For this exercise we calculated the maximum gap near the Fermi level and maximum atomic spin moment of 11 point defects in crystals that contain gallium with PBEsol, using VASP, and collected the results in the table.

\begin{tabular}{lrrrr}
\hline
crystal & crystal structure & defect & max. gap near the Fermi level (eV) & max. spin moment of an atom (μB) \\
\hline
AlGa4InP6 & Cm & Ga-on-P antisite (site 2 of 6), cell of 24 atoms & 0.367 & 0.012 \\
ScGa2InO6 & R3 & 12.5\% Zn & 2.629 & 0.107 \\
Al3GaB2N6 & P31m & 25\% Hg & 2.166 & 0.163 \\
NbGaO4 & C2/m & 25\% Zn & 3.230 & 0.186 \\
GaInO3 & C2/m & 25\% Zn & 1.509 & 0.188 \\
ScGaBi2O6 & R3 & Ge-doped, cell of 40 atoms & 1.941 & 0.311 \\
MgScGaSnN4 & Pm & C-doped, +3.6\% biaxial strain in the (100) plane, cell of 32 atoms & 0.376 & 0.331 \\
Al2GaInN4 & P-42m & Ga vacancy, cell of 31 atoms & 1.340 & 0.400 \\
Ga4SiSnO10 & Amm2 & 3.33\% N & 1.373 & 0.513 \\
CrGaO3 & R32 & Ga-on-Cr antisite, cell of 40 atoms & 1.615 & 2.701 \\
GdGa3O6 & Cm & 16.7\% N & 1.814 & 6.800 \\
\hline
\end{tabular}

We looked for a link between the maximum atomic spin moment and the maximum gap near the Fermi level in this table and found none that is clear. Compare NbGaO4 with 25% Zn and GaInO3 with 25% Zn. The maximum atomic spin moment hardly differs (0.186 μB against 0.188 μB), while the maximum gap near the Fermi level differs clearly (3.230 eV against 1.509 eV). Of the crystals in the table, GdGa3O6 with 16.7% N has the largest maximum atomic spin moment, 6.800 μB, and the Ga-on-P antisite in AlGa4InP6 has the smallest, 0.012 μB.